**A table of band gap, formation energy and maximum atomic spin moment for crystals that contain lithium**

I ran PW91 calculations in SIESTA for 8 crystals that contain lithium, and the table below gives the band gap, formation energy and maximum atomic spin moment that came out of them.

```
crystal,structure,band gap (eV),formation energy (eV/atom),max. spin moment of an atom (μB)
LiMnPO4,I-4,2.77,-2.18,4.558
Li2ZrNiO4,C2/m,1.31,-2.36,1.528
LiMnPO4,Pnma,2.38,-2.22,4.585
LiMnPO4,Fdd2,2.17,-2.18,4.572
LiMnPO4,R-3,1.97,-2.13,4.564
LiCr4BiO8,I-4m2,1.30,-2.01,2.700
Li2MnN2,P-3m1,0.55,-0.67,2.790
LiCr4SbO8,I-4m2,1.04,-2.00,2.686
```

LiMnPO4 (I-4) comes out with the largest band gap in the table (2.77 eV), and Li2MnN2 with the smallest band gap (0.55 eV). The band gap and the formation energy broadly run against each other here, so that a larger band gap usually comes with a lower formation energy. Not every pair fits, though. LiMnPO4 (I-4) has a band gap of 2.77 eV and Li2ZrNiO4 one of 1.31 eV, so LiMnPO4 (I-4) is the one with the larger band gap, and still its formation energy of −2.18 eV/atom is higher than the −2.36 eV/atom of Li2ZrNiO4.